## Density, mean nearest-neighbour distance and Debye temperature of crystals that contain vanadium

Values of density, mean nearest-neighbour distance and Debye temperature for 8 crystals that contain vanadium are given below. They were calculated with UPET at the PET-OMAD-S+D3(BJ) level.

```
crystal,structure,density (g/cm³),mean nearest-neighbour distance (Å),elastic Debye temperature (K)
Na3LiVInO6,P1,3.36,1.908,273.19
Na2Li2VInO6,Cm,3.23,1.841,277.23
Na4VInO6,Cm,3.42,1.965,340.39
NaLi3VInO6,P1,3.61,1.840,395.39
Na4SrCaV8O24,P422,3.22,1.792,402.42
Li2VBiO6,R3,5.85,1.903,417.51
NaVSeS,P-6m2,4.69,2.483,435.31
LuScV2O8,I-4m2,5.19,1.779,473.69
```

LuScV2O8 has the highest Debye temperature in the table, at 473.69 K. Na3LiVInO6 has the lowest, at 273.19 K. Where the density is higher, the Debye temperature is mostly higher too. An exception: Na3LiVInO6 has a higher density than Na4SrCaV8O24 (3.36 g/cm³ against 3.22 g/cm³), yet its Debye temperature of 273.19 K is lower than the 402.42 K of Na4SrCaV8O24. The 4 crystals that contain indium have a mean Debye temperature of 321.55 K. The others have a mean of 432.23 K. Compare Na2Li2VInO6 (density 3.23 g/cm³, Debye temperature 277.23 K) with Na4SrCaV8O24 (density 3.22 g/cm³, Debye temperature 402.42 K). The densities are close, the Debye temperatures clearly differ.